Calculated defect formation energy, outward shift of the neighbours, gap between filled and empty levels and maximum shift of a host atom for point defects in crystals that contain iron

We calculated the defect formation energy, outward shift of the neighbours, gap between filled and empty levels and maximum shift of a host atom of 11 point defects in crystals that contain iron with r2SCAN, using VASP 6.6.1. The table shows the results.

```
crystal	crystal structure	defect	defect formation energy (eV)	mean outward shift of neighbours (Å)	gap between filled and empty levels (eV)	max. shift of a host atom (Å)
KFeCl4	P2_1/c	Cl vacancy (site 2 of 4), cell of 23 atoms	1.68	1.452	0.2	1.46
CrFeO3	R-3	Fe-on-Cr antisite, cell of 40 atoms	1.79	0.021	0.9	0.02
NbFeSb	half-Heusler	Sb-on-Nb antisite, cell of 24 atoms	1.94	0.021	0.8	0.04
FeP2	Pnnm	P-on-Fe antisite, cell of 24 atoms	2.49	0.101	0.0	0.13
FeS2	Pnnm	Fe vacancy, cell of 23 atoms	2.88	0.058	0.0	0.09
Sr2FeH6	Fm-3m	Fe vacancy, cell of 35 atoms	4.57	0.408	0.0	0.41
BiFeO3	R3c	Fe vacancy, cell of 29 atoms	5.34	0.188	0.0	0.26
Mg2FeH6	Fm-3m	Fe vacancy, cell of 35 atoms	6.85	-0.138	0.4	0.14
NbFeO4	P2/c	Fe vacancy, cell of 23 atoms	7.16	0.174	0.0	0.25
SrHfFe2O6	R3	Sr vacancy, cell of 39 atoms	8.01	0.033	0.9	0.28
TaFeSb	half-Heusler	Sb-on-Fe antisite, cell of 24 atoms	8.73	0.207	0.0	0.24
```

As a tendency, the maximum shift of a host atom increases with the outward shift of the neighbours, so crystals with a larger outward shift of the neighbours mostly show a larger maximum shift of a host atom. Compared with the Sr vacancy in SrHfFe2O6, the Sb-on-Fe antisite in TaFeSb has a larger outward shift of the neighbours (0.207 Å against 0.033 Å) but a smaller maximum shift of a host atom (0.24 Å against 0.28 Å), which runs against the trend. The Cl vacancy in KFeCl4 has the largest maximum shift of a host atom in the table, 1.46 Å, and the Fe-on-Cr antisite in CrFeO3 has the smallest, 0.02 Å.

The energies listed are for neutral defects, taking the pure elements as the source and sink of atoms.